This table collects calculated lattice parameter a, elastic constant C11 and elastic constant C44 for 8 crystals with the Heusler structure. All values come from PET-MAD-S 1.6 calculations carried out in UPET 0.3.1.

| crystal | a (Å) | C11 (GPa) | C44 (GPa) |
|---|---|---|---|
| LiIn2Bi | 7.53 | 18.08 | 1 |
| CuAg2Sn | 6.54 | 77.40 | 36 |
| Li2AlIn | 6.51 | 45.70 | 56 |
| Li2CuBi | 6.45 | 34.34 | 42 |
| TiNbMo2 | 6.42 | 213.41 | 34 |
| CuHgPt2 | 6.32 | 163.31 | 50 |
| TaAlRu2 | 6.15 | 404.78 | 109 |
| AlRu2W | 6.10 | 311.43 | 97 |

On the whole, the lattice parameter a is smaller where the elastic constant C11 is higher. Compared with Li2CuBi, CuAg2Sn has the higher elastic constant C11 (77.40 GPa against 34.34 GPa) and yet the larger lattice parameter a (6.54 Å against 6.45 Å). A mean elastic constant C11 of 32.71 GPa is found for the 3 crystals that contain lithium, and one of 234.07 GPa for the remainder.